I computed the substitution energy and change in volume per atom for 20 point defects in crystals that contain sulfur with rVV10, using the unnamed code, and collect the results in the following table.

```json
[
  {"crystal": "Sn2TeSeS2", "crystal structure": "Cm", "defect": "Br-doped, cell of 24 atoms", "substitution energy (eV)": -0.635, "change in volume (%)": 2.19},
  {"crystal": "Pt2Sn3S10", "crystal structure": "C2/m", "defect": "Cl-doped, cell of 45 atoms", "substitution energy (eV)": -0.283, "change in volume (%)": -0.08},
  {"crystal": "GeSb4Te6S", "crystal structure": "P-3m1", "defect": "Pb-doped, cell of 36 atoms", "substitution energy (eV)": -0.178, "change in volume (%)": 0.13},
  {"crystal": "Zr3PtTe4S4", "crystal structure": "Pm", "defect": "Br-doped, cell of 24 atoms", "substitution energy (eV)": -0.067, "change in volume (%)": 1.62},
  {"crystal": "Ge3SnSe3S", "crystal structure": "Pm", "defect": "Br-doped, cell of 32 atoms", "substitution energy (eV)": -0.013, "change in volume (%)": -0.34},
  {"crystal": "GeS2", "crystal structure": "P4_2/nmc", "defect": "Sn-doped, cell of 24 atoms", "substitution energy (eV)": 0.031, "change in volume (%)": 2.09},
  {"crystal": "BiS2", "crystal structure": "C2/m", "defect": "Sb-doped, cell of 36 atoms", "substitution energy (eV)": 0.281, "change in volume (%)": -0.12},
  {"crystal": "Sb2S3", "crystal structure": "Pnma", "defect": "Si-doped, cell of 40 atoms", "substitution energy (eV)": 0.565, "change in volume (%)": -0.42},
  {"crystal": "InSbTe2S", "crystal structure": "R3m", "defect": "P-doped, cell of 35 atoms", "substitution energy (eV)": 0.739, "change in volume (%)": -1.46},
  {"crystal": "Ge4SnTe4S", "crystal structure": "R3m", "defect": "Bi-doped, cell of 30 atoms", "substitution energy (eV)": 0.990, "change in volume (%)": 0.50},
  {"crystal": "W4Se7S", "crystal structure": "Pm", "defect": "P-doped, cell of 24 atoms", "substitution energy (eV)": 1.039, "change in volume (%)": -0.85},
  {"crystal": "GaIn3Se3S", "crystal structure": "P3m1", "defect": "Pb-doped, cell of 32 atoms", "substitution energy (eV)": 1.138, "change in volume (%)": 2.37},
  {"crystal": "MoSeS", "crystal structure": "P-6m2", "defect": "P-doped, cell of 24 atoms", "substitution energy (eV)": 1.154, "change in volume (%)": -1.00},
  {"crystal": "NbMoS4", "crystal structure": "Cm", "defect": "Te-doped, cell of 36 atoms", "substitution energy (eV)": 1.217, "change in volume (%)": 2.11},
  {"crystal": "Ti2Sn3Se4S6", "crystal structure": "P3m1", "defect": "As-doped, cell of 45 atoms", "substitution energy (eV)": 1.322, "change in volume (%)": -0.16},
  {"crystal": "Hf2TaSnS8", "crystal structure": "P3m1", "defect": "La-doped, cell of 48 atoms", "substitution energy (eV)": 1.417, "change in volume (%)": 1.67},
  {"crystal": "Zr2Hf3SeS9", "crystal structure": "Cm", "defect": "As-doped, cell of 30 atoms", "substitution energy (eV)": 2.709, "change in volume (%)": -0.24},
  {"crystal": "NbS2", "crystal structure": "P6_3/mmc", "defect": "In-doped, cell of 24 atoms", "substitution energy (eV)": 3.806, "change in volume (%)": 2.43},
  {"crystal": "ZrSeS", "crystal structure": "Cm", "defect": "In-doped, cell of 36 atoms", "substitution energy (eV)": 3.982, "change in volume (%)": -0.01},
  {"crystal": "WS2", "crystal structure": "P6_3/mmc", "defect": "Pb-doped, cell of 24 atoms", "substitution energy (eV)": 6.342, "change in volume (%)": 5.27}
]
```

I find the highest substitution energy for Pb-doped WS2 (6.342 eV) and the lowest for Br-doped Sn2TeSeS2 (−0.635 eV). Sorting the crystals by change in volume per atom does not bring their substitution energy into any recognisable order.

The defect energies are for neutral defects, with atoms exchanged with the pure elements.